This table presents the Debye temperature, Young's modulus and lattice parameter a of 20 crystals of space group Pmmm that contain palladium. The values were computed with MACE-MPA-0 using MACE 0.3.16.

| crystal | elastic Debye temperature (K) | Young's modulus (GPa) | a (Å) |
|---|---|---|---|
| Fe2PdPt | 355 | 211.29 | 2.73 |
| FeNiPdPt | 358 | 218.30 | 3.67 |
| MnFe2Pd3 | 368 | 176.62 | 2.80 |
| MnCoPdPt | 354 | 209.87 | 3.69 |
| MnFePdPt | 337 | 189.74 | 3.58 |
| NiPd3Si8 | 257 | 54.84 | 3.92 |
| CoPd3Si8 | 212 | 38.06 | 3.85 |
| AlFePdRh | 318 | 124.49 | 3.02 |
| MnCoPd2 | 374 | 183.76 | 2.82 |
| FeNiPdIr | 385 | 252.05 | 3.63 |
| Ni3Pd | 410 | 204.13 | 2.61 |
| NiCu2Pd3Sn2 | 289 | 124.64 | 3.97 |
| NiCuPdSn | 321 | 144.35 | 3.83 |
| Fe3Co4Pd5 | 407 | 211.47 | 3.74 |
| Co2Ni4PdPt | 428 | 252.40 | 3.65 |
| FePdPt2 | 332 | 243.11 | 3.91 |
| MnFePd2 | 359 | 168.06 | 2.84 |
| Ni7Cu4PdSn4 | 347 | 154.36 | 3.72 |
| NiCuPd4Sn2 | 296 | 135.99 | 3.92 |
| MnPd2Pt2Ru3 | 392 | 294.86 | 3.87 |

As a rule, those crystals whose Young's modulus is higher also have a Debye temperature that is higher. Not every pair follows the trend. FePdPt2, whose Young's modulus is higher than that of MnFe2Pd3 (243.11 GPa versus 176.62 GPa), has a Debye temperature of 332 K, which is lower than the 368 K found for MnFe2Pd3.